### Calculated mean nearest-neighbour distance and surface energy of films that contain silicon

For 13 films that contain silicon we compute the mean nearest-neighbour distance and surface energy with PET-OMat-S in UPET. The table gives the values.

| crystal | crystal structure | film | mean nearest-neighbour distance (Å) | surface energy (J/m²) |
|---|---|---|---|---|
| SiGeO4(100) | Cmmm | 6.1 Å | 1.756 | 0.78 |
| ZnSiP2(11-20) | R3m | 7.5 Å | 2.242 | 0.57 |
| Co2SiGe(001) | P2_1 | 4.5 Å | 2.284 | 1.72 |
| CoNi2Si6(10-10) | P-3m1 | 13.2 Å | 2.297 | 1.47 |
| CoSi2(110) | fluorite | 11.3 Å | 2.307 | 1.64 |
| CoRuSi2(110) | P4/mmm | 4.1 Å | 2.389 | 1.36 |
| Pt2Si(100) | I4/mmm | 4.0 Å | 2.434 | 1.47 |
| TiSi2(001) | Cmcm | 5.4 Å | 2.489 | 1.72 |
| CrWSi4(100) | Cmmm | 6.7 Å | 2.494 | 1.94 |
| Ti2Pt2SiGe(11-20) | R3m | 6.2 Å | 2.496 | 1.89 |
| LaIr2Si2(100) | I4/mmm | 6.2 Å | 2.543 | 1.64 |
| TiSiGe(110) | F222 | 8.5 Å | 2.550 | 1.80 |
| Ta2Si(100) | I4/mcm | 9.2 Å | 2.602 | 2.91 |

The surface energy and the mean nearest-neighbour distance tend to move together: where the surface energy is higher, the mean nearest-neighbour distance is usually larger too. A comparison of Co2SiGe(001) and Pt2Si(100) runs against this tendency. Co2SiGe(001) has the higher surface energy of the two (1.72 J/m² against 1.47 J/m²), while its mean nearest-neighbour distance (2.284 Å) is smaller than that of Pt2Si(100) (2.434 Å). Ta2Si(100) has the highest surface energy in the table (2.91 J/m²), and ZnSiP2(11-20) has the lowest surface energy (0.57 J/m²).